# Crystals that contain manganese compared by net spin moment per atom and band gap on the k-point mesh

The net spin moment per atom and band gap on the k-point mesh of 14 crystals that contain manganese were calculated with VASP at the r2SCAN level and are collected in the table. The crystal structures had been relaxed beforehand with PBE+U. Gaps under 0.1 eV are given as zero. Note on the columns: the mean atomic mass is taken from the formula, not calculated.

| crystal | net moment per atom (μB) | gap on the k-point mesh (eV) | mean atomic mass (u) |
|---|---|---|---|
| SrMn4Ni3O12 (Im-3) | 0.90 | 0.00 | 34 |
| Li2MnF4 (P4_322) | 0.00 | 3.90 | 21 |
| Mn2Cu5O6 (P-31m) | 0.54 | 0.00 | 40 |
| Mn2FeAs2O8 (P2_1/c) | 0.00 | 0.49 | 34 |
| Sr3MnCoO6 (R-3c) | 0.36 | 0.00 | 43 |
| Ba2ScMn3O7 (Pmmm) | 0.98 | 0.00 | 46 |
| Sr2Lu2MnO6 (Cmce) | 0.41 | 0.00 | 61 |
| Na4MnF7 (I-4m2) | 0.00 | 1.08 | 23 |
| KNa3Mn4F12 (Pm) | 0.00 | 3.27 | 28 |
| MgMn3Zn4O8 (Cm) | 0.31 | 0.00 | 36 |
| K5Mn3O6 (I-42d) | 1.00 | 0.00 | 33 |
| Mn2Ag2O3 (P4_32_12) | 0.00 | 0.46 | 53 |
| TiMnCo2O6 (R3) | 0.30 | 0.00 | 32 |
| Sr2TiMnO6 (Fm-3m) | 0.00 | 1.90 | 37 |

The 3 crystals that contain fluorine have a mean net spin moment per atom of 0.00 μB, against 0.44 μB for the rest. The band gap on the k-point mesh generally runs against the net spin moment per atom: where one is larger, the other is usually smaller.

Some of these crystals exist only on paper, and calculations of this sort do not show which of them can be made.